## Results for crystals of space group Imm2 that contain nitrogen: volume per atom and formation energy

For 17 crystals of space group Imm2 that contain nitrogen, the following table gives the volume per atom and formation energy as calculated with PBE in GPAW.

| crystal | volume per atom (Å³) | formation energy (eV/atom) |
|---|---|---|
| ZrHf2Ti2N5 | 11.068 | −1.67 |
| Hf2TiCN2 | 11.408 | −1.46 |
| ZrHf4C2N3 | 12.206 | −1.45 |
| Hf2Ti2MoN5 | 10.638 | −1.36 |
| Hf2NbCN2 | 11.702 | −1.31 |
| Hf2Ti2WN5 | 10.635 | −1.31 |
| ZrTaNbN3 | 11.164 | −1.22 |
| TiNbVN3 | 9.775 | −1.21 |
| YScInN3 | 13.054 | −1.06 |
| AlB2N3 | 7.372 | −1.00 |
| Hf3Si3N8 | 11.440 | −0.98 |
| TiNbWN3 | 10.182 | −0.86 |
| ScAlInN3 | 11.042 | −0.78 |
| Ta2CN | 11.242 | −0.72 |
| Ta3WN2 | 13.017 | −0.68 |
| Zr3Sn3N8 | 13.672 | −0.58 |
| B3PN2 | 7.775 | −0.48 |

The formation energy is highest for B3PN2, at −0.48 eV/atom, and lowest for ZrHf2Ti2N5, at −1.67 eV/atom. The table shows no clear relation between the formation energy and the volume per atom.